# Calculated elastic constant C11, Young's modulus and transverse speed of sound of crystals that contain tungsten

Listed are 15 crystals that contain tungsten with their elastic constant C11, Young's modulus and transverse speed of sound, as calculated by LDA in VASP 6.6.1.

```
crystal,structure,C11 (GPa),Young's modulus (GPa),transverse speed of sound (km/s)
Cs4WTeO6,P3,43.3,15.3,1.025
Zn4WO7,F-43m,197.8,102.2,2.441
AlNiWMo,F-43m,291.3,182.9,2.454
WO3,P6/mmm,400.7,294.9,4.279
TiWO4,I-4m2,716.8,295.6,3.890
RhW,WC type,466.2,326.8,2.706
WO3,ReO3 type,678.4,341.2,4.343
WP,WC type,404.2,391.0,3.514
HfCrW2N2,P4mm,558.3,434.3,3.343
WSi2,I4/mmm,464.2,479.8,4.527
WN,WC type,712.1,495.2,3.393
Ta2WN3,R32,690.3,571.7,3.794
WMo3N4,P-6m2,678.3,600.9,4.623
CrWMo2N4,P-3m1,688.3,604.7,4.727
WC,WC type,754.3,730.8,4.349
```

Of the crystals listed, CrWMo2N4 has the highest transverse speed of sound, at 4.727 km/s, and Cs4WTeO6 the lowest, at 1.025 km/s. A higher transverse speed of sound mostly goes with a higher Young's modulus. One departure from this is found for WO3 (P6/mmm) compared with HfCrW2N2. The transverse speed of sound is higher for WO3 (P6/mmm) (4.279 km/s against 3.343 km/s), but the Young's modulus is lower (294.9 GPa against 434.3 GPa). Nearly equal values of the transverse speed of sound are found for WO3 (ReO3 type) and WC (4.343 km/s, 4.349 km/s), but the Young's modulus is clearly different (341.2 GPa against 730.8 GPa).